# Results for crystals that contain hafnium: Fermi velocity and density of states near the Fermi level

Using SIESTA and LDA, we obtained the Fermi velocity and density of states near the Fermi level of 11 crystals that contain hafnium, listed in the table that follows. Before the calculations reported here, each structure was relaxed with PBEsol. The mean atomic mass needs no calculation beyond the formula of each crystal.

```
crystal            mean atomic mass (u)  mean Fermi velocity (×10⁵ m/s)  DOS within 0.2 eV of the Fermi level (states/eV per atom)
ZrHfGeN (R3m)                     89.09                           6.004                                                       0.42
HfTiC (R3m)                       79.46                           3.291                                                       0.56
HfVCN (R3m)                       63.86                           4.109                                                       0.44
HfTaCN (P4/mmm)                   96.36                           9.211                                                       0.31
HfTiCN (R3m)                      63.09                           6.702                                                       0.30
HfAl (Cmcm)                      102.74                           4.635                                                       0.60
HfFeNO (R3m)                      66.09                           1.932                                                       0.52
HfGaNi2 (Heusler)                 91.40                           3.616                                                       0.70
HfTiC2 (P4/mmm)                   62.59                           5.260                                                       0.15
HfNbCN (R3m)                      74.35                           6.829                                                       0.32
ZrHfCN (R3m)                      73.93                           8.542                                                       0.24
```

On the whole, the density of states near the Fermi level falls as the Fermi velocity rises. One exception is given by HfTaCN and HfTiC2: the Fermi velocity is higher for HfTaCN (9.211 ×10⁵ m/s) than for HfTiC2 (5.260 ×10⁵ m/s), while the density of states near the Fermi level is higher for HfTaCN (0.31 states/eV per atom) than for HfTiC2 (0.15 states/eV per atom). Of the crystals listed, 7 contain carbon. Their density of states near the Fermi level averages 0.33 states/eV per atom, against 0.56 states/eV per atom for the remaining ones.